**Table of mean nearest-neighbour distance and maximum zone-centre phonon frequency without LO shift for crystals of space group P-6m2 that contain nitrogen**

For 12 crystals of space group P-6m2 that contain nitrogen we calculated the mean nearest-neighbour distance and maximum zone-centre phonon frequency without LO shift with PET-OMat-S+D3(BJ), using UPET, and the results are collected in the following table. The mean atomic mass in the table is not a result of the calculations. It follows directly from the formula.

```
crystal  mean nearest-neighbour distance (Å)  mean atomic mass (u)  max. phonon at Γ, no LO shift (cm⁻¹)
Sc5GaN6                                2.115                  31.5                                674.25
InBAsN                                 2.014                  53.6                                692.55
Ga6PN5                                 1.939                  43.3                                775.35
AlGa5N6                                1.840                  38.3                                781.85
GaBAsN                                 1.900                  42.4                                900.02
Al4PN3                                 1.953                  22.6                                928.34
AlBAsN                                 1.877                  31.7                                941.70
GaBPN                                  1.846                  31.4                                972.06
AlBPN                                  1.824                  20.7                               1032.35
AlB2PN2                                1.727                  17.9                               1244.74
B2PN                                   1.685                  16.7                               1333.67
B4PN3                                  1.573                  14.5                               1632.92
```

Of the crystals in the table, Sc5GaN6 has the largest mean nearest-neighbour distance, at 2.115 Å, and B4PN3 has the smallest mean nearest-neighbour distance, at 1.573 Å. The maximum zone-centre phonon frequency without LO shift and the mean nearest-neighbour distance mostly move in opposite directions here. The tendency does not hold everywhere. Compare Al4PN3 and AlGa5N6: the maximum zone-centre phonon frequency without LO shift is 928.34 cm⁻¹ for Al4PN3 and 781.85 cm⁻¹ for AlGa5N6, while the mean nearest-neighbour distance is 1.953 Å for Al4PN3 and 1.840 Å for AlGa5N6, so the mean nearest-neighbour distance of Al4PN3 is larger. Replacing one element by heavier members of its group, AlBAsN 1.877 Å, GaBAsN 1.900 Å, InBAsN 2.014 Å, raises the mean nearest-neighbour distance each time.